We used VASP with r2SCAN to calculate the volume per atom, shear modulus and transverse speed of sound of 11 crystals that contain thorium, and the table summarizes what came out.

```
crystal              volume per atom (Å³)  shear modulus (GPa)  transverse speed of sound (km/s)
ThIr (Cmcm)                          23.5                 22.9                              1.24
ThPt3 (Cu3Au type)                   18.8                 46.6                              1.61
Th3Sc (Cu3Au type)                   30.8                 31.3                              1.77
ThAs (CsCl type)                     24.3                 35.9                              1.85
Th2AsP (P4/mmm)                      23.4                 37.5                              1.93
ThIr2 (cubic Laves)                  18.9                 80.4                              2.11
ThRh3 (Cu3Au type)                   17.3                 79.1                              2.47
ThOs2Ge2 (I4/mmm)                    18.4                 83.7                              2.47
ThC (rock salt)                      19.3                 78.3                              2.73
ThGeO4 (I4_1/amd)                    14.4                 55.2                              2.79
ThSiO4 (I4_1/amd)                    13.5                 61.0                              3.03
```

- Th3Sc stands out with the largest volume per atom, 30.8 Å³, whereas the smallest value, 13.5 Å³, is found for ThSiO4.
- On the whole, crystals with a higher transverse speed of sound tend to have a smaller volume per atom, although the trend is not without exceptions.
- Th2AsP and ThPt3 run against this tendency. Although the transverse speed of sound of Th2AsP is higher, 1.93 km/s as against 1.61 km/s, its volume per atom (23.4 Å³) is larger than that of ThPt3 (18.8 Å³).